The table lists 11 films that contain phosphorus with their minimum direct gap and ionisation energy. We calculated these values with LDA, using CP2K 2026.2. We used structures relaxed previously with r2SCAN.

```
crystal          crystal structure   film  minimum direct gap (eV)  ionisation energy (eV)
ZnSiP2(110)                  I-42d  3.8 Å                      1.5                     6.0
In5As4P(100)                 I-4m2  4.3 Å                      1.4                     5.2
AlGaAsP(11-20)                P3m1  3.9 Å                      2.0                     5.8
AlGa3P2N2(010)                  Cm  5.3 Å                      0.8                     5.6
Al4As3P(010)                    Cm  4.0 Å                      2.2                     5.8
Ga5As3P2(100)                 Imm2  5.9 Å                      0.6                     5.3
Al5SbAs3P(010)                  Cm  8.1 Å                      1.2                     5.4
AlGa3PN3(010)                   Cm  5.0 Å                      1.3                     5.6
Al2InBP4(11-20)               P3m1  5.6 Å                      0.4                     5.2
In3P2N(11-20)                 P3m1  5.9 Å                      0.7                     5.2
In5Sb3P2(100)                 Imm2  6.6 Å                      0.5                     5.0
```

Crystals with a larger minimum direct gap tend to have a higher ionisation energy. The trend is not strict. An exception appears for In5As4P(100) and AlGa3P2N2(010). Their minimum direct gaps are 1.4 eV and 0.8 eV, so the minimum direct gap of In5As4P(100) is larger. Their ionisation energies are 5.2 eV and 5.6 eV, so the ionisation energy of In5As4P(100) is lower. ZnSiP2(110) has the highest ionisation energy in the table, at 6.0 eV. In5Sb3P2(100) has the lowest, at 5.0 eV.